## Results for crystals of space group P3m1: density and volume per atom

We calculate density and volume per atom for 13 crystals of space group P3m1 with PBE, running VASP, and list the results below.

```
crystal   density (g/cm³)  volume per atom (Å³)
PbTeS4              2.950                  43.4
GeSn5               5.332                  34.6
Cd2HgS3             5.466                  26.4
Al2InAs3            4.285                  25.4
Ga4SbAs3            5.142                  25.2
CdZnS2              4.359                  23.0
SmTa3Cl2            9.470                  22.3
Li4HgS3             3.755                  17.9
GaB2As3             5.155                  17.0
Be5Te2              4.263                  16.7
Ga3B2As             5.724                  14.8
Hf2AlN3             8.733                  13.5
MgBe2SO2            2.263                  13.0
```

Comparing the density with the volume per atom across the table reveals no clear pattern. A crystal's density equals its mean atomic mass divided by its volume per atom. Taking the mass in u and the volume in Å³, a factor of 1.6605 yields the density in g/cm³. PbTeS4 has the largest volume per atom in the table, at 43.4 Å³, and MgBe2SO2 the smallest, at 13.0 Å³.

PBE usually gives volumes slightly larger than measured, and so densities slightly too low.